Crystals of four elements, degree of spin polarisation near the Fermi level, density, maximum atomic spin moment and mean nearest-neighbour distance

For each of 6 crystals of four elements, the degree of spin polarisation near the Fermi level, density, maximum atomic spin moment and mean nearest-neighbour distance were calculated with PBEsol, using VASP 6.6.1, and are entered in the table.

| crystal | degree of spin polarisation (%) | density (g/cm³) | max. spin moment of an atom (μB) | mean nearest-neighbour distance (Å) |
|---|---|---|---|---|
| MnGaAgPt (F-43m) | 24.4 | 11.93 | 3.7 | 2.684 |
| BaCrTeS (Pmm2) | 99.3 | 5.25 | 3.5 | 2.661 |
| ZrTi2CrN4 (P2/m) | 1.6 | 6.28 | 1.8 | 2.106 |
| Sr2ZrFeO6 (Fm-3m) | 100.0 | 5.76 | 1.7 | 2.067 |
| MnGa2Pt4Re (R-3m) | 8.1 | 16.37 | 3.6 | 2.586 |
| VCuSeS (Pmm2) | 99.7 | 4.82 | 1.9 | 2.287 |

Range of density: from 4.82 g/cm³ for VCuSeS up to 16.37 g/cm³ for MnGa2Pt4Re. In crystals whose density is higher, the degree of spin polarisation near the Fermi level is mostly lower. Compare MnGaAgPt with ZrTi2CrN4: MnGaAgPt has the higher density (11.93 g/cm³ against 6.28 g/cm³) but the higher degree of spin polarisation near the Fermi level (24.4 % against 1.6 %).